### Young's modulus and isotopically pure lattice thermal conductivity at 300 K for a set of crystals of space group P-43m

Below are the Young's modulus and isotopically pure lattice thermal conductivity at 300 K of 18 crystals of space group P-43m. All values come from PBEsol calculations run in VASP.

| crystal | Young's modulus (GPa) | lattice thermal conductivity at 300 K, single isotopes (W/(m K)) |
|---|---|---|
| Hg4TeS3 | 38 | 1 |
| NaLi7Se4 | 55 | 5 |
| Cd4Te3Se | 39 | 5 |
| Cd4TeSe3 | 40 | 5 |
| Cd4Se3S | 43 | 8 |
| Zn4TeS3 | 81 | 16 |
| In4SbP3 | 71 | 17 |
| Mg3BeSe4 | 54 | 17 |
| Ga4SbAs3 | 96 | 24 |
| Al3InAs4 | 91 | 24 |
| Ga4AsN3 | 185 | 30 |
| LuSc3N4 | 116 | 34 |
| In4AsP3 | 80 | 39 |
| Be4Te3S | 110 | 43 |
| Be4TeS3 | 139 | 55 |
| Al3BP4 | 146 | 65 |
| GaB3P4 | 266 | 102 |
| B4PN3 | 613 | 162 |

- As a rule, a higher Young's modulus goes along with a higher isotopically pure lattice thermal conductivity at 300 K in this table.
- For Ga4SbAs3 and In4AsP3, things go the other way: Ga4SbAs3 leads in Young's modulus with 96 GPa against 80 GPa, but its isotopically pure lattice thermal conductivity at 300 K is lower, at 24 W/(m K) compared with 39 W/(m K).
- On average, the Young's modulus comes to 342 GPa for the 3 crystals that contain boron, against 83 GPa for the rest.